For this exercise, the volume per atom, minimum optical phonon frequency and maximum zone-centre phonon frequency without LO shift of 8 crystals that contain silicon were calculated with RPBE, using VASP 6.6.1, and collected in the table below.

\begin{tabular}{lrrrr}
\hline
crystal & structure & volume per atom (Å³) & min. optical phonon at Γ (cm⁻¹) & max. phonon at Γ, no LO shift (cm⁻¹) \\
\hline
SiGe7 & Pmm2 & 24.2 & 72.23 & 362.51 \\
MgSiSbN & P3m1 & 20.7 & 116.72 & 834.43 \\
Pt2Si & I4/mmm & 16.0 & 125.37 & 313.90 \\
SiC3 & P-4m2 & 8.2 & 473.17 & 1027.01 \\
SiGeSn2 & P3m1 & 29.8 & 43.11 & 319.50 \\
MgSiN2 & P3m1 & 11.3 & 208.40 & 1014.54 \\
SiGe3 & P-3m1 & 23.6 & 54.48 & 374.31 \\
GaAgSi & half-Heusler & 19.6 & 101.13 & 197.36 \\
\hline
\end{tabular}

The table showed a tendency for the volume per atom to be smaller in crystals whose minimum optical phonon frequency was higher. Comparing SiGe7 with SiGe3 gave a counterexample. The minimum optical phonon frequency of SiGe7, 72.23 cm⁻¹, was higher than that of SiGe3, 54.48 cm⁻¹, whereas its volume per atom, 24.2 Å³, was larger than the 23.6 Å³ found for SiGe3. The volume per atom was largest for SiGeSn2 and smallest for SiC3, with values of 29.8 Å³ and 8.2 Å³.